A table of defect formation energy and gap between filled and empty levels for point defects in crystals that contain carbon

Each row is one of 9 point defects in crystals that contain carbon, with its defect formation energy and gap between filled and empty levels as calculated with r2SCAN in VASP 6.6.1.

```
crystal   crystal structure                                                      defect  defect formation energy (eV)  gap between filled and empty levels (eV)
HfC             zinc blende                           Cu interstitial, cell of 33 atoms                         -0.39                                     0.000
B4C                    R-3m                   C vacancy (2-fold site), cell of 59 atoms                          0.35                                     0.453
HfSiC2                 P3m1  Si-on-C antisite (next to 1 Hf and 3 Si), cell of 32 atoms                          1.77                                     0.682
CaCN2                  R-3m                           Ca interstitial, cell of 33 atoms                          2.24                                     0.928
Si2PbC3                P3m1                  Si vacancy (site 1 of 4), cell of 35 atoms                          2.89                                     0.000
SiC             zinc blende                          C-on-Si antisite, cell of 54 atoms                          4.69                                     1.717
MgGeCS                 Pmm2                                Ge vacancy, cell of 31 atoms                          4.72                                     0.276
SnC             zinc blende                          C-on-Sn antisite, cell of 32 atoms                          5.54                                     0.561
Hf2Si3C5               P3m1                  Hf vacancy (site 1 of 2), cell of 29 atoms                          8.32                                     0.000
```

In defect formation energy, the C-on-Si antisite in SiC and the Ge vacancy in MgGeCS are almost level, 4.69 eV against 4.72 eV. In gap between filled and empty levels they are clearly apart, 1.717 eV against 0.276 eV. Here the defect formation energy doesn't say much about the gap between filled and empty levels, and the two don't line up in any clear way. The defects are neutral, and their energies are for atoms exchanged with the pure elements.